## Computed density and elastic constant C13 in crystals that contain aluminium

The table below lists the density and elastic constant C13 of 7 crystals that contain aluminium. I calculated all values with PET-OMat-S in UPET.

| crystal | structure | density (g/cm³) | C13 (GPa) |
|---|---|---|---|
| Hf6AlSiC4 | P-6m2 | 10.812 | 92 |
| AlCo5Ag6 | P3m1 | 9.017 | 76 |
| Al2Fe6Si3Sn | P3m1 | 5.785 | 68 |
| Al3NiAg | P3m1 | 5.243 | 58 |
| ScAlP2 | P3m1 | 2.364 | 56 |
| MgAl3Si8 | R-3m | 2.518 | 42 |
| Al3In2SbAs4 | R3m | 4.473 | 29 |

Of all entries, Hf6AlSiC4 has the highest density, at 10.812 g/cm³, and ScAlP2 the lowest, at 2.364 g/cm³. Crystals with a higher elastic constant C13 mostly have a higher density as well. Compare ScAlP2 with Al3In2SbAs4: with elastic constant C13 values of 56 GPa and 29 GPa, the elastic constant C13 of ScAlP2 is higher. Its density, however, is lower, at 2.364 g/cm³ against 4.473 g/cm³.